### Crystals of space group P4mm: density of states near the Fermi level, volume per atom and density

The table below lists the density of states near the Fermi level, volume per atom and density of 17 crystals of space group P4mm, calculated with PBEsol in Quantum ESPRESSO 7.5.

| crystal | DOS within 0.2 eV of the Fermi level (states/eV per atom) | volume per atom (Å³) | density (g/cm³) |
|---|---|---|---|
| Ta3V3N4 | 0.463 | 10.73 | 11.6 |
| Co3Ni3Sb2 | 0.763 | 12.25 | 10.1 |
| TiAlCoIr | 0.587 | 13.04 | 10.4 |
| NiPtSiGe | 0.271 | 13.59 | 10.8 |
| Ru4AsP | 1.122 | 13.93 | 10.1 |
| Ti2CuRu | 0.920 | 14.05 | 7.7 |
| Pt2SiGe | 0.159 | 14.99 | 13.6 |
| Ti2CuAu | 0.555 | 15.09 | 9.8 |
| Mn2Cu2SbAs | 0.607 | 15.23 | 7.9 |
| YTaCu2Si4 | 0.278 | 15.41 | 6.9 |
| CdCu | 0.282 | 15.49 | 9.4 |
| Ti2HgN2 | 0.463 | 15.94 | 6.8 |
| Li2PbBiN | 0.114 | 18.97 | 7.8 |
| ZnAlIn | 0.361 | 19.70 | 5.8 |
| Na2Mn2BiAs | 0.650 | 22.14 | 5.5 |
| Li2PbBiP | 0.409 | 23.85 | 6.4 |
| BaTiSe3 | 0.283 | 24.94 | 5.6 |

As the volume per atom becomes larger, the density mostly becomes lower, with some exceptions. The trend does not hold everywhere. Compare Pt2SiGe and Co3Ni3Sb2, with a volume per atom of 14.99 Å³ and 12.25 Å³ respectively. Although Pt2SiGe has the larger volume per atom, its density of 13.6 g/cm³ is higher than the 10.1 g/cm³ found for Co3Ni3Sb2. Density is the mean atomic mass divided by the volume per atom. For Pt2SiGe the volume per atom is larger than for Co3Ni3Sb2, but the mean atomic mass is higher as well (122.7 u against 74.5 u), and this is enough to make Pt2SiGe the denser of the two.

Bear in mind that these calculations say nothing about whether every crystal here can be synthesised. Some are known only as computed structures.